**Crystals of space group I-4m2 compared by Poisson's ratio and basal-plane lattice thermal conductivity at 300 K**

This table covers 10 crystals of space group I-4m2. Their Poisson's ratio and basal-plane lattice thermal conductivity at 300 K were calculated in UPET at the PET-OMat-S level.

| crystal | Poisson's ratio | basal-plane lattice thermal conductivity at 300 K (W/(m K)) |
|---|---|---|
| Zn2HgTe3 | 0.296 | 2 |
| MgZn2Se3 | 0.307 | 13 |
| AlGa2In2Sb5 | 0.271 | 11 |
| GaIn2Sb3 | 0.277 | 9 |
| Ga5In3Sb8 | 0.264 | 9 |
| Al3Sb2As | 0.256 | 30 |
| Ga3In5Sb8 | 0.280 | 8 |
| Al3As2P | 0.256 | 50 |
| GaIn2As3 | 0.273 | 14 |
| GaIn2P3 | 0.262 | 43 |

The series GaIn2P3 0.262, GaIn2As3 0.273, GaIn2Sb3 0.277 shows the Poisson's ratio going up at each step down the group. Across the table, basal-plane lattice thermal conductivity at 300 K and Poisson's ratio mostly move in opposite directions, a higher basal-plane lattice thermal conductivity at 300 K usually meaning a lower Poisson's ratio. Despite a basal-plane lattice thermal conductivity at 300 K of 13 W/(m K), higher than the 9 W/(m K) of GaIn2Sb3, MgZn2Se3 has a Poisson's ratio of 0.307, which is higher than the 0.277 of GaIn2Sb3. The 3 crystals that contain aluminium have a mean Poisson's ratio of 0.261, the others 0.280.